Calculated volume per atom and density of states near the Fermi level for crystals that contain barium

Calculated volume per atom and density of states near the Fermi level of 9 crystals that contain barium (r2SCAN, the unnamed code).

| crystal | structure | volume per atom (Å³) | DOS within 0.2 eV of the Fermi level (states/eV per atom) |
|---|---|---|---|
| Ba2VMnO6 | Pmm2 | 12.8 | 0.06 |
| Ba2PbBiO6 | C2/m | 16.2 | 0.09 |
| Ba2TaRuO6 | Fm-3m | 13.3 | 0.34 |
| BaAg2Ge2 | I4/mmm | 23.0 | 0.35 |
| Ba2MoO4 | I4/mmm | 15.5 | 0.39 |
| BaRu2O6 | P-31m | 14.8 | 0.59 |
| BaNi2As2 | I4/mmm | 20.1 | 0.71 |
| Ba3P | P6_3/mcm | 59.0 | 0.92 |
| BaCa5 | C2/m | 46.4 | 1.17 |

The volume per atom ranges from 12.8 Å³ for Ba2VMnO6 to 59.0 Å³ for Ba3P. Where the volume per atom is larger, the density of states near the Fermi level is mostly higher as well. Compared with BaRu2O6, Ba2PbBiO6 has the larger volume per atom (16.2 Å³ against 14.8 Å³), yet its density of states near the Fermi level of 0.09 states/eV per atom is lower than the 0.59 states/eV per atom of BaRu2O6. Mean volume per atom: 14.5 Å³ for the 5 crystals that contain oxygen, 37.1 Å³ for the rest.